### Films that contain nickel: density of states near the Fermi level and work function

The table below lists the density of states near the Fermi level and work function of 9 films that contain nickel, all calculated with r2SCAN+rVV10 in VASP. We take the structures as relaxed with PBEsol, a separate method from the one behind the tabulated values.

| crystal | crystal structure | film | DOS within 0.2 eV of the Fermi level (states/eV per atom) | work function (eV) |
|---|---|---|---|---|
| NiTeSe(11-20) | P3m1 | 5.5 Å | 0.636 | 5.02 |
| VNi2(001) | Immm | 15.0 Å | 1.056 | 5.01 |
| NiPd2IrGe2(001) | P-4m2 | 12.7 Å | 0.432 | 4.78 |
| Ni6Cu2AuSn3(10-10) | P-3m1 | 7.3 Å | 0.663 | 4.75 |
| MnNi2Sb(110) | Heusler | 6.3 Å | 0.689 | 4.60 |
| Al2NiPt(100) | P2_1 | 9.5 Å | 0.361 | 4.60 |
| TiNi(010) | P2_1/m | 9.9 Å | 0.892 | 4.45 |
| MnFeNi(110) | I4mm | 3.4 Å | 0.555 | 4.45 |
| Ni3Bi4(001) | C2/m | 10.9 Å | 0.566 | 4.20 |

The work function and the density of states near the Fermi level show no obvious connection across these crystals. Of the crystals listed, NiTeSe(11-20) has the largest work function (5.02 eV) and Ni3Bi4(001) the smallest (4.20 eV).